The values in the table were not taken from experiment but calculated with LDA in SIESTA: they gave the maximum atomic spin moment and maximum gap near the Fermi level of 8 point defects in crystals that contain oxygen. All crystal structures had been relaxed beforehand with PBE.

| crystal | crystal structure | defect | max. spin moment of an atom (μB) | max. gap near the Fermi level (eV) |
|---|---|---|---|---|
| Ti3NiO6 | R3 | Mg-doped, cell of 40 atoms | 0.9 | 0.444 |
| MgZnO2 | P3m1 | N-doped, cell of 36 atoms | 0.6 | 1.474 |
| KNbO3 | P4mm | O vacancy (6-fold site), cell of 29 atoms | 0.0 | 1.541 |
| HfSiO4 | I4_1/amd | Sb-doped, cell of 48 atoms | 0.3 | 2.375 |
| ScInO3 | R32 | In vacancy, cell of 39 atoms | 0.5 | 2.487 |
| Li2TaNbO6 | R3 | Li-on-Nb antisite, cell of 40 atoms | 0.9 | 2.747 |
| SrHfO3 | cubic perovskite | O interstitial, cell of 41 atoms | 1.0 | 2.792 |
| TiO2 | P3_121 | F-doped, cell of 27 atoms | 0.2 | 3.257 |

Sorting the crystals by maximum gap near the Fermi level left their maximum atomic spin moment values in no recognisable order. Of all entries, F-doped TiO2 had the largest maximum gap near the Fermi level (3.257 eV) and Mg-doped Ti3NiO6 the smallest maximum gap near the Fermi level (0.444 eV).